Minimum direct gap and volume per atom, crystals of four elements

For 13 crystals of four elements, minimum direct gap and volume per atom as calculated with r2SCAN+D3(BJ) using GPAW.

```
crystal	structure	minimum direct gap (eV)	volume per atom (Å³)
WMoSe2S2	P-6m2	0.6	19.11
Mo2TeSe2S	P3m1	0.7	20.84
GeSnSe3S	P3m1	0.8	23.67
Ga6In2Se5S3	P3m1	1.1	24.53
AlGaBP3	P3m1	1.3	17.44
SiSnSe3S	P3m1	1.3	23.00
CsPbICl2	P4/mmm	1.8	40.60
Al2Ga2Se3S	P3m1	1.9	23.90
ZnBeTeSe	Pmm2	2.0	22.14
K2CdH2Br2	P4/mmm	3.3	24.83
K2SrH2Br2	P4/mmm	3.4	31.33
Ca2H2BrCl	P4mm	4.4	17.66
MgCdB4H16	Cmm2	5.1	8.69
```

CsPbICl2 has the largest volume per atom (40.60 Å³), and MgCdB4H16 has the smallest volume per atom (8.69 Å³). Minimum direct gap shows no clear dependence on volume per atom among these crystals. Similar volume per atom, different minimum direct gap: Ga6In2Se5S3 has 24.53 Å³ and 1.1 eV, K2CdH2Br2 has 24.83 Å³ and 3.3 eV.